## Crystals that contain platinum: density of states near the Fermi level, formation energy, density and mean nearest-neighbour distance

This screening covers 10 crystals that contain platinum. For each crystal, the density of states near the Fermi level, formation energy, density and mean nearest-neighbour distance were computed at the LDA level using SIESTA 5.4.2.

| crystal | DOS within 0.2 eV of the Fermi level (states/eV per atom) | formation energy (eV/atom) | density (g/cm³) | mean nearest-neighbour distance (Å) |
|---|---|---|---|---|
| PtIr (R-3m) | 1.278 | 0.088 | 22.64 | 2.7076 |
| NbNiPt (Imm2) | 0.674 | -0.530 | 13.81 | 2.6524 |
| InTlPt (half-Heusler) | 0.439 | -0.220 | 12.85 | 2.7839 |
| AgPt (Pmmn) | 0.384 | 0.005 | 16.32 | 2.7185 |
| PtW2S6 (P3m1) | 0.369 | -0.787 | 8.13 | 2.4013 |
| NiPtGe2 (P2_1/m) | 0.352 | -0.401 | 11.43 | 2.3808 |
| ZnCd3Pt3Sn (Pmm2) | 0.349 | -0.188 | 13.73 | 2.7711 |
| Al3NiPtRh (P4mm) | 0.343 | -0.922 | 9.45 | 2.5232 |
| Co2NiPtSi4 (Pm) | 0.261 | -0.668 | 8.25 | 2.2645 |
| NiPt3Si4 (Pm) | 0.259 | -0.683 | 11.25 | 2.3590 |

In this table, density and density of states near the Fermi level mostly rise together. A few crystals may depart from this. An example against the trend is NiPt3Si4. Its density of 11.25 g/cm³ exceeds the 8.13 g/cm³ of PtW2S6. Its density of states near the Fermi level of 0.259 states/eV per atom is nonetheless lower than that of PtW2S6, which is 0.369 states/eV per atom. The density of states near the Fermi level of PtIr is the highest in this set, at 1.278 states/eV per atom. At the other end, NiPt3Si4 has a density of states near the Fermi level of 0.259 states/eV per atom.